Computed maximum gap near the Fermi level and maximum atomic spin moment for point defects in crystals that contain copper

We calculated the maximum gap near the Fermi level and maximum atomic spin moment of 8 point defects in crystals that contain copper using PBE as implemented in VASP, and the results are collected in the following table. Structural relaxation preceded these calculations and was done with PBEsol.

```
crystal     crystal structure                                      defect  max. gap near the Fermi level (eV)  max. spin moment of an atom (μB)
AlIn2Cu3O6               C2/m  Cu vacancy (4-fold site), cell of 35 atoms                                 0.9                              0.15
Ba2CuBrO2                R-3m                Ba vacancy, cell of 23 atoms                                 2.6                              0.26
GaInCu2O4               P-3m1                  Hg-doped, cell of 32 atoms                                 0.3                              0.09
YCuO2                    R-3m                  Zn-doped, cell of 28 atoms                                 1.7                              0.16
Ba2ScCuO4              P4/mmm                Cu vacancy, cell of 31 atoms                                 2.3                              0.18
TaCu3S4                 P-43m                  Ni-doped, cell of 32 atoms                                 1.6                              0.60
ScInCu2O4               P-3m1                In vacancy, cell of 31 atoms                                 1.6                              0.23
InCuO2                   R-3m                  Hg-doped, cell of 28 atoms                                 0.4                              0.11
```

The maximum atomic spin moment is largest for Ni-doped TaCu3S4 (0.60 μB) and smallest for Hg-doped GaInCu2O4 (0.09 μB). The maximum atomic spin moment and the maximum gap near the Fermi level tend to increase together, so that crystals whose maximum atomic spin moment is larger mostly show a larger maximum gap near the Fermi level. Not all pairs follow the trend. For Ni-doped TaCu3S4, the maximum atomic spin moment is larger than for the Cu vacancy in Ba2ScCuO4 (0.60 μB against 0.18 μB), while the maximum gap near the Fermi level of Ni-doped TaCu3S4 (1.6 eV) is smaller than that of the Cu vacancy in Ba2ScCuO4 (2.3 eV).